### Calculated product of resistivity and mean free path and Drude plasma energy of crystals that contain sodium

For 10 crystals that contain sodium, the product of resistivity and mean free path and Drude plasma energy have been calculated with PBE, using VASP 6.6.1. The results are collected in the table below. The mean atomic mass is included for reference. It is obtained from the formula and does not depend on the calculations.

| crystal | structure | resistivity × mean free path (×10⁻¹⁶ Ω m²) | mean atomic mass (u) | Drude plasma energy (eV) |
|---|---|---|---|---|
| Na2PdH2 | I4/mmm | 62.4 | 30.88 | 2.1 |
| NaTiS2 | R-3m | 28.7 | 33.74 | 2.2 |
| K3Na | Fm-3m | 25.2 | 35.07 | 3.7 |
| NaIn | Fd-3m | 27.1 | 68.91 | 3.8 |
| KNa | CsCl type | 22.9 | 31.04 | 4.0 |
| NaTl | Fd-3m | 21.7 | 113.69 | 4.0 |
| KNa3 | Fm-3m | 20.0 | 27.02 | 4.4 |
| NaGe | Fd-3m | 17.0 | 47.81 | 4.6 |
| NaGa4 | I4/mmm | 17.7 | 60.38 | 5.4 |
| NaAg | Fd-3m | 14.4 | 65.43 | 5.8 |

- The values of Drude plasma energy are bounded by those of NaAg and Na2PdH2, at 5.8 eV and 2.1 eV respectively.
- Crystals with a larger product of resistivity and mean free path tend to have a lower Drude plasma energy, although the relation is not strict.
- NaIn and K3Na form an exception: the larger product of resistivity and mean free path belongs to NaIn (27.1 ×10⁻¹⁶ Ω m², compared with 25.2 ×10⁻¹⁶ Ω m²), whereas its Drude plasma energy (3.8 eV) is higher than that of K3Na (3.7 eV).